**Outward shift of the neighbours, maximum shift of a host atom and defect formation energy in a set of point defects in crystals that contain oxygen**

The outward shift of the neighbours, maximum shift of a host atom and defect formation energy shown for the following 7 point defects in crystals that contain oxygen were obtained by calculation, with LDA as the method and VASP as the code.

| crystal | crystal structure | defect | mean outward shift of neighbours (Å) | max. shift of a host atom (Å) | defect formation energy (eV) |
|---|---|---|---|---|---|
| SnSiO4 | P-42_1m | Si vacancy, cell of 23 atoms | 0.2 | 0.681 | 14.6 |
| NaIO4 | I4_1/a | O vacancy, cell of 23 atoms | −0.2 | 0.341 | −0.1 |
| Ba2Sr2RuMoO8 | Amm2 | Ba vacancy (site 2 of 2), cell of 27 atoms | 0.0 | 0.147 | 5.0 |
| PbTiO3 | P4mm | O vacancy (next to 2 Ti), cell of 29 atoms | 0.1 | 0.134 | 5.4 |
| Bi2TeO2 | I4/mmm | Bi-on-Te antisite, cell of 25 atoms | 0.0 | 0.022 | 1.5 |
| ZrHfO4 | Pc | Hf-on-Zr antisite, cell of 24 atoms | 0.0 | 0.020 | −0.4 |
| HfSnO4 | Cmmm | Hf-on-Sn antisite, cell of 24 atoms | 0.0 | 0.007 | −5.5 |

At 0.681 Å, the maximum shift of a host atom of the Si vacancy in SnSiO4 is the largest in the set. At the other end is the Hf-on-Sn antisite in HfSnO4, with 0.007 Å. As a rule, the defect formation energy is higher where the maximum shift of a host atom is larger, though the trend is not strict. For the O vacancy in NaIO4 and the O vacancy in PbTiO3, the relation is reversed. The maximum shift of a host atom of the O vacancy in NaIO4 is larger (0.341 Å against 0.134 Å), but its defect formation energy is lower (−0.1 eV against 5.4 eV).

All defects are taken as neutral. Their energies refer to atoms exchanged with the pure elements.